The following table contains the band gap and volume per atom of 10 crystals of space group Imm2. These values were obtained by calculation with r2SCAN, run in the unnamed plane-wave code. Unlike the other columns, the mean atomic mass was taken from the formula rather than calculated.

```
crystal      band gap (eV)  volume per atom (Å³)  mean atomic mass (u)
ZnCd2Te3              1.28                  32.9                   112
AlGaInSb3             0.58                  31.1                    96
MgSn2Pb2Se5           0.27                  27.0                   107
Ga3Sb2P               0.51                  25.7                    81
Ga2In3As2P3           0.79                  24.5                    73
BeHg2S3               0.90                  21.4                    84
SiGe                  0.65                  21.3                    50
Al5AsP4               1.77                  21.0                    33
NaLiC2                3.80                  15.1                    13
HfTaVC3               0.00                  10.9                    74
```

The table showed a tendency for the volume per atom to be larger in crystals where the mean atomic mass was higher. Compared with SiGe, HfTaVC3 had a higher mean atomic mass, 74 u against 50 u, and yet a smaller volume per atom, 10.9 Å³ against 21.3 Å³, contrary to the tendency. The crystals Ga2In3As2P3 and HfTaVC3 had nearly the same mean atomic mass (73 u and 74 u) but clearly different values of volume per atom (24.5 Å³ and 10.9 Å³).